# Crystals of space group I-42m that contain sulfur and their minimum direct gap, density and lattice parameter c

I calculated the minimum direct gap, density and lattice parameter c of 6 crystals of space group I-42m that contain sulfur with optB88-vdW, running CP2K, and set out the values in the table below. Whether all of these crystals can be synthesised is not something these calculations reveal, and some of them exist only on paper.

```
crystal    minimum direct gap (eV)  density (g/cm³)    c (Å)
SrLi2SnS4                     2.36              3.2   8.0275
KAg2PS4                       1.60              3.8   8.1040
RbAg2PS4                      1.76              4.0   8.3180
NaAg2PS4                      1.82              3.6   9.4960
HfZnCu2S4                     1.17              5.1  10.7392
LiAg2PS4                      1.54              3.7  11.0621
```

The density ranges from 3.2 g/cm³ for SrLi2SnS4 to 5.1 g/cm³ for HfZnCu2S4. I find that density and minimum direct gap tend to move in opposite directions: where the density is higher, the minimum direct gap is usually smaller. A counterexample: RbAg2PS4 (density 4.0 g/cm³, minimum direct gap 1.76 eV) and LiAg2PS4 (density 3.7 g/cm³, minimum direct gap 1.54 eV). The density of RbAg2PS4 is higher, yet its minimum direct gap is larger.